### Crystals of space group Cm: band gaps

For 11 crystals of space group Cm, the band gaps are given in the following table. The values were obtained from calculations with GLLB-SC in GPAW. Before these calculations, the crystal structures had been relaxed with PBE+D3(BJ). Unlike the other values, the mean atomic mass is not a calculated result. It is taken from the formula.

| crystal | band gap (eV) | mean atomic mass (u) |
|---|---|---|
| BiSb3Te5S | 0.18 | 124 |
| ScSb3Te5Se | 0.73 | 113 |
| BiSb3Te3S3 | 0.64 | 105 |
| GaInTeSe | 0.76 | 98 |
| Mo4Te3SeS4 | 0.29 | 81 |
| Mo3Se5S | 1.16 | 79 |
| MgPbBr2Cl2 | 5.01 | 77 |
| W2MoS6 | 1.33 | 73 |
| As4Se3S3 | 1.29 | 63 |
| MgCdBr2Cl2 | 5.46 | 61 |
| Mo2SeS3 | 1.20 | 61 |

The band gap ranges from 0.18 eV for BiSb3Te5S to 5.46 eV for MgCdBr2Cl2. It can be seen that band gap and mean atomic mass mostly run in opposite directions: the crystals with a larger band gap usually have a lower mean atomic mass. Not all crystals follow the trend, as MgPbBr2Cl2 and Mo2SeS3 show. The band gap is larger for MgPbBr2Cl2 (5.01 eV versus 1.20 eV), but the mean atomic mass of MgPbBr2Cl2, 77 u, is higher than that of Mo2SeS3, 61 u. A further exception is found for ScSb3Te5Se and Mo4Te3SeS4. The larger band gap is held by ScSb3Te5Se (0.73 eV against 0.29 eV), yet its mean atomic mass is higher: 113 u compared with 81 u for Mo4Te3SeS4. The 7 crystals that contain sulfur have a mean band gap of 0.87 eV. For the others, a mean of 2.99 eV is found.